### Data set on crystals of space group P3m1, with minimum direct gaps

SCAN calculations in GPAW 26.7.0 gave the minimum direct gaps listed here for 14 crystals of space group P3m1. The structures used here came from an earlier relaxation with PBEsol. The mean atomic mass was derived from the formula alone.

\begin{tabular}{lrr}
\hline
crystal & mean atomic mass (u) & minimum direct gap (eV) \\
\hline
Zn8Se3S5 & 57.5 & 2.08 \\
ScGaN2 & 35.7 & 2.73 \\
SrGaGeH & 57.7 & 0.71 \\
AlGa2As2P & 57.9 & 1.37 \\
Mg4TeSeS2 & 46.0 & 1.93 \\
Zn3CdS4 & 54.6 & 2.09 \\
SiC & 20.0 & 3.54 \\
LuScO3 & 53.6 & 4.44 \\
ScGaInN3 & 45.3 & 2.22 \\
LuZnAgP2 & 82.0 & 1.11 \\
AlBN2 & 16.5 & 5.58 \\
ScAlN2 & 25.0 & 3.67 \\
YZnAgP2 & 64.8 & 1.01 \\
ScInN2 & 46.9 & 1.77 \\
\hline
\end{tabular}

At the top of the range in minimum direct gap stood AlBN2 with 5.58 eV, and at the bottom SrGaGeH with 0.71 eV. In most pairs of crystals, the one with the larger minimum direct gap had the lower mean atomic mass. LuScO3 and ScGaN2 did not fit the tendency. LuScO3 had the larger minimum direct gap, 4.44 eV against 2.73 eV, and still the higher mean atomic mass, 53.6 u against 35.7 u. Zn8Se3S5 and ScInN2 were a further exception: Zn8Se3S5 had the larger minimum direct gap (2.08 eV against 1.77 eV), yet its mean atomic mass was higher than that of ScInN2 (57.5 u against 46.9 u).